The work function, mean nearest-neighbour distance and surface energy of films with (100) faces

The following table gives calculated values for 10 films with (100) faces: the work function, mean nearest-neighbour distance and surface energy, obtained with PBEsol in Quantum ESPRESSO.

| crystal | crystal structure | film | work function (eV) | mean nearest-neighbour distance (Å) | surface energy (J/m²) |
|---|---|---|---|---|---|
| WMoC(100) | Pca2_1 | 6.0 Å | 4.4 | 2.0615 | 3.48 |
| Ta2W2CN3(100) | Imm2 | 4.4 Å | 4.3 | 2.0676 | 3.38 |
| NiSi(100) | Pnma | 5.1 Å | 4.9 | 2.2620 | 2.39 |
| NbP2(100) | C2/m | 3.9 Å | 4.0 | 2.3119 | 2.32 |
| TiSiGe(100) | Fdd2 | 4.9 Å | 4.7 | 2.3489 | 1.41 |
| NiPdGe2(100) | Pmn2_1 | 5.3 Å | 4.4 | 2.3539 | 1.42 |
| Co3Pd(100) | Imm2 | 5.1 Å | 4.5 | 2.3839 | 2.50 |
| TaAs(100) | I4_1md | 5.1 Å | 4.7 | 2.5574 | 2.60 |
| Cd5Se4S(100) | Immm | 5.9 Å | 5.0 | 2.7253 | 0.70 |
| In(100) | I4/mmm | 8.4 Å | 3.9 | 3.2176 | 0.46 |

There is a general trend in the table. When the surface energy is higher, the mean nearest-neighbour distance is in most cases smaller. Not every pair follows the tendency. TaAs(100) has the higher surface energy (2.60 J/m², compared with 2.32 J/m² for NbP2(100)), yet its mean nearest-neighbour distance is larger (2.5574 Å, compared with 2.3119 Å).